Computed lattice parameter a, band gap and formation energy for crystals with the spinel structure

This table gathers 9 crystals with the spinel structure and gives the lattice parameter a, band gap and formation energy of each, as LDA predicts them in Quantum ESPRESSO.

```
crystal   a (Å)  band gap (eV)  formation energy (eV/atom)
CuRh2Se4  10.14          0.000                     -0.4023
V2GaO4     8.13          0.000                     -2.2957
CuRh2Te4  10.88          0.000                     -0.2736
V2InO4     8.57          0.000                     -2.0972
V2AlO4     8.04          0.000                     -2.7110
TiFe2O4    8.31          0.000                     -2.0868
MgRh2O4    8.46          1.059                     -1.5639
Na2MoO4    8.93          4.496                     -2.3057
Mg2TiO4    8.29          4.568                     -3.2509
```

Where the lattice parameter a is larger, the formation energy tends to be higher too. Compare Na2MoO4 with TiFe2O4. The lattice parameter a is larger for Na2MoO4, 8.93 Å against 8.31 Å, and still the formation energy of Na2MoO4 is lower: -2.3057 eV/atom against -2.0868 eV/atom.

The highest formation energy belongs to CuRh2Te4 (-0.2736 eV/atom) and the lowest to Mg2TiO4 (-3.2509 eV/atom). Swapping one element for its heavier neighbour in the same group raises the formation energy each time: V2AlO4 -2.7110 eV/atom, V2GaO4 -2.2957 eV/atom, V2InO4 -2.0972 eV/atom.